For 9 crystals of space group P2_1/m that contain carbon, the density and lattice parameter a shown below come from calculations with SevenNet-0, run in SevenNet. The column for mean atomic mass is the exception here: it is read off the formula, not computed. Not every crystal listed here is guaranteed to be makeable. Calculations of this kind cannot settle that, and some exist only on paper.

```
crystal     density (g/cm³)  a (Å)  mean atomic mass (u)
Li2SiSnCO7              3.2  5.186                  23.7
Na2SiSnCO7              3.2  5.374                  26.4
K2SiSnCO7               3.0  5.673                  29.1
LaCN2Cl                 4.4  5.368                  42.9
LaCBrN2                 5.0  5.421                  51.8
NbVC                    6.7  4.765                  52.0
ZrHfCN                  9.9  5.671                  73.9
Ta3VC4                 12.4  5.405                  80.2
ZrTa2C3                11.5  5.587                  81.5
```

Looking at density alone, Ta3VC4 leads with 12.4 g/cm³, and K2SiSnCO7 trails with 3.0 g/cm³. As a rule, density and mean atomic mass rise together in this table. Li2SiSnCO7 and K2SiSnCO7 go against this tendency. Li2SiSnCO7 has the higher density (3.2 g/cm³ against 3.0 g/cm³), yet its mean atomic mass is lower than that of K2SiSnCO7: 23.7 u compared with 29.1 u. Heavier atoms would normally mean higher density, but K2SiSnCO7 is less dense than Li2SiSnCO7 because its atoms take up more room, 16.2 Å³ each against 12.3 Å³. For density, the 3 crystals that contain oxygen average 3.1 g/cm³, against 8.3 g/cm³ for the others.